# Crystals that contain germanium compared by density and volume per atom

Below are density and volume per atom of 14 crystals that contain germanium, calculated with PBE+D3(BJ) using VASP. The mean atomic mass column is taken from the formula, not calculated.

\begin{tabular}{lrrr}
\hline
crystal & density (g/cm³) & volume per atom (Å³) & mean atomic mass (u) \\
\hline
SiGeAs2Cl2 (Pmm2) & 3.49 & 25.48 & 53.6 \\
Si6GeSn5 (Cm) & 4.14 & 27.90 & 69.6 \\
Ge3SeS5 (P3m1) & 4.25 & 19.83 & 50.8 \\
Si3GeSnC3 (P3m1) & 4.66 & 13.89 & 39.0 \\
MgGeN2 (P-6m2) & 4.68 & 11.09 & 31.2 \\
GeSeS (P3m1) & 4.89 & 20.80 & 61.2 \\
GeO2 (I4/m) & 4.96 & 11.68 & 34.9 \\
Sc2GeTe2Se2 (R-3m) & 5.02 & 27.23 & 82.2 \\
GeSnSe2S2 (P3m1) & 5.11 & 22.38 & 68.9 \\
Ge3Se4S2 (P3m1) & 5.18 & 21.30 & 66.4 \\
Y2GeI2 (C2/m) & 5.29 & 31.66 & 100.8 \\
In2CdGeO6 (P-6m2) & 6.34 & 13.39 & 51.1 \\
HfNbGe2O8 (Pmm2) & 7.08 & 10.64 & 45.4 \\
Hf2SiGeTe8 (Cm) & 7.36 & 27.78 & 123.2 \\
\hline
\end{tabular}

Y2GeI2 has the largest volume per atom (31.66 Å³), HfNbGe2O8 the smallest (10.64 Å³). The mean atomic mass and the volume per atom tend to move together: higher mean atomic mass, larger volume per atom. Ge3Se4S2 and SiGeAs2Cl2 go against this: Ge3Se4S2 has the higher mean atomic mass (66.4 u vs 53.6 u), yet its volume per atom is smaller (21.30 Å³ vs 25.48 Å³). The 3 crystals that contain oxygen have a mean volume per atom of 11.90 Å³, the others 22.67 Å³.